**Net spin moment per atom and density of states near the Fermi level of crystals that contain iron: calculated values**

The table lists the net spin moment per atom and density of states near the Fermi level of 19 crystals that contain iron, calculated with SCAN in GPAW. The geometries used here come from an earlier relaxation with PBEsol. No calculation is needed for the mean atomic mass, which follows from the formula.

| crystal | structure | net moment per atom (μB) | mean atomic mass (u) | DOS within 0.2 eV of the Fermi level (states/eV per atom) |
|---|---|---|---|---|
| Ba2FeMoO6 | Fm-3m | 0.4 | 52 | 0.175 |
| AlFe2B2 | Cmmm | 0.6 | 32 | 0.178 |
| Fe2CS | Pmc2_1 | 0.2 | 39 | 0.291 |
| Sr2FeCuO6 | Fm-3m | 0.5 | 39 | 0.325 |
| Fe2TeC | Pmc2_1 | 0.5 | 63 | 0.383 |
| FeO | NiAs type | 2.0 | 36 | 0.396 |
| FeCoNiPt | Pmmm | 1.5 | 92 | 0.407 |
| Sr2FeCoO6 | Fm-3m | 0.6 | 39 | 0.434 |
| FeMo2B2 | P4/mbm | 0.5 | 54 | 0.462 |
| MnAlFePt | F-43m | 1.0 | 83 | 0.561 |
| FePd | P4/mmm | 1.7 | 81 | 0.562 |
| FePd | R-3m | 1.7 | 81 | 0.801 |
| FeNi | R-3m | 1.7 | 57 | 0.812 |
| Fe2Pd | I4/mmm | 2.1 | 73 | 0.830 |
| Fe3Sn | Fm-3m | 1.8 | 72 | 0.840 |
| FePd | NiAs type | 1.7 | 81 | 0.840 |
| Fe3Ni | Cu3Au type | 2.2 | 57 | 0.948 |
| FePt | CsCl type | 1.8 | 125 | 1.050 |
| FeNi | CsCl type | 1.9 | 57 | 1.208 |

Sorting by density of states near the Fermi level shows a tendency: a higher density of states near the Fermi level is usually paired with a larger net spin moment per atom. One exception is FePd (R-3m) against FeO: FePd (R-3m) has the higher density of states near the Fermi level (0.801 states/eV per atom against 0.396 states/eV per atom), yet its net spin moment per atom is smaller (1.7 μB against 2.0 μB). FePt also runs against the tendency. Its density of states near the Fermi level is higher than that of Fe2Pd (1.050 states/eV per atom against 0.830 states/eV per atom), yet its net spin moment per atom is smaller than that of Fe2Pd (1.8 μB against 2.1 μB).